# Calculated distance to the site's neighbours and change in volume per atom of point defects in crystals that contain selenium

We report here the distance to the site's neighbours and change in volume per atom of 10 point defects in crystals that contain selenium, as calculated at the SevenNet-l3i5+D3(BJ) level in SevenNet.

```
crystal     crystal structure                                                              defect  mean distance to neighbours (Å)  change in volume (%)
Sb2TeSe2                  R3m  Bi-doped, +3% biaxial strain in the (0001) plane, cell of 35 atoms                             3.00                  0.52
HgCdSe2                 P-4m2                                                            6.25% Bi                             2.83                  1.63
Sn3SeS5                  P3m1                                                              20% Cl                             2.81                  3.01
ZrHf3Se8                P-3m1                                          Cl-doped, cell of 36 atoms                             2.69                 -0.33
Sn2Se3S                  P3m1                                          Nb-doped, cell of 24 atoms                             2.62                 -1.73
W3MoTe2Se6               P3m1                                          As-doped, cell of 36 atoms                             2.54                 -0.66
In4TeSe2S                P3m1                                                               25% P                             2.54                 -0.77
Hf2Se3S                  P3m1                                           V-doped, cell of 24 atoms                             2.51                 -2.66
Sn3Se4S2                P-3m1                                                               25% P                             2.50                 -1.73
Se                     P3_121                                           S-doped, cell of 27 atoms                             2.28                 -0.43
```

The change in volume per atom and the distance to the site's neighbours broadly increase together across the table. S-doped Se and Nb-doped Sn2Se3S depart from this pattern: with -0.43 % against -1.73 %, S-doped Se has the larger change in volume per atom, yet its distance to the site's neighbours of 2.28 Å is smaller than the 2.62 Å found for Nb-doped Sn2Se3S.

The same holds for Sn3SeS5 with 20% Cl relative to Bi-doped Sb2TeSe2. Although the change in volume per atom of Sn3SeS5 with 20% Cl (3.01 %) is larger than that of Bi-doped Sb2TeSe2 (0.52 %), the distance to the site's neighbours of Sn3SeS5 with 20% Cl (2.81 Å) is smaller than that of Bi-doped Sb2TeSe2 (3.00 Å). The largest change in volume per atom in the table is that of Sn3SeS5 with 20% Cl (3.01 %), and the smallest is that of V-doped Hf2Se3S (-2.66 %).